## Crystals of space group C2/m that contain silver: formation energy, density of states near the Fermi level and lattice parameter c

This brief covers 6 crystals of space group C2/m that contain silver. The formation energy, density of states near the Fermi level and lattice parameter c in the table come from my WC calculations in SIESTA 5.4.2.

<table>
<tr><th>crystal</th><th>formation energy (eV/atom)</th><th>DOS within 0.2 eV of the Fermi level (states/eV per atom)</th><th>c (Å)</th></tr>
<tr><td>Al3Ag</td><td>−0.0307</td><td>0.4</td><td>4.92</td></tr>
<tr><td>In2AgAu3</td><td>−0.0750</td><td>0.3</td><td>5.73</td></tr>
<tr><td>Ag3W5</td><td>0.6270</td><td>0.7</td><td>6.28</td></tr>
<tr><td>Ag3Mo5</td><td>0.5091</td><td>0.9</td><td>6.37</td></tr>
<tr><td>Ta5Ag3</td><td>0.3764</td><td>0.8</td><td>6.39</td></tr>
<tr><td>Nb5Ag3</td><td>0.2967</td><td>0.9</td><td>6.40</td></tr>
</table>

Of all entries, Nb5Ag3 shows the largest lattice parameter c, 6.40 Å. At the other end is Al3Ag, with 4.92 Å. As a rule, the density of states near the Fermi level is higher where the lattice parameter c is larger, with some exceptions. Compare In2AgAu3 with Al3Ag: In2AgAu3 has the larger lattice parameter c (5.73 Å versus 4.92 Å), but a density of states near the Fermi level (0.3 states/eV per atom) that is lower than that of Al3Ag (0.4 states/eV per atom).